### Hydrogen interstitials: density of states near the Fermi level, defect formation energy and maximum shift of a host atom

Here are calculated values for 10 hydrogen interstitials, covering density of states near the Fermi level, defect formation energy and maximum shift of a host atom, obtained with LDA using VASP 6.6.1.

```
crystal   crystal structure                            defect  DOS within 0.4 eV of the Fermi level (states/eV per atom)  defect formation energy (eV)  max. shift of a host atom (Å)
La2NiSi3              P-6m2  H interstitial, cell of 25 atoms                                                      0.655                        -0.646                           0.09
AlIr                   R-3m  H interstitial, cell of 33 atoms                                                      0.490                         0.448                           0.06
PdPTe                    Cm  H interstitial, cell of 25 atoms                                                      0.391                         0.107                           0.53
MgCuO2             I4_1/amd  H interstitial, cell of 33 atoms                                                      0.323                        -0.303                           0.32
HfTaCN                  R3m  H interstitial, cell of 29 atoms                                                      0.281                         1.541                           0.14
BaCuP              P6_3/mmc  H interstitial, cell of 25 atoms                                                      0.241                        -0.163                           0.13
ZrHfCN                  R3m  H interstitial, cell of 29 atoms                                                      0.229                         1.004                           0.09
Co3NiSi8               Cmmm  H interstitial, cell of 25 atoms                                                      0.210                         0.697                           0.15
MgB2                 P6/mmm  H interstitial, cell of 25 atoms                                                      0.199                         0.448                           0.12
PbGeO3     cubic perovskite  H interstitial, cell of 41 atoms                                                      0.028                         0.366                           0.20
```

Of all the entries, the H interstitial in PdPTe shows the largest maximum shift of a host atom (0.53 Å) and the H interstitial in AlIr the smallest (0.06 Å). Comparing the maximum shift of a host atom with the density of states near the Fermi level row by row, no consistent pattern shows up.

For all of these, the defects are neutral and the energies are referenced to atoms exchanged with the pure elements.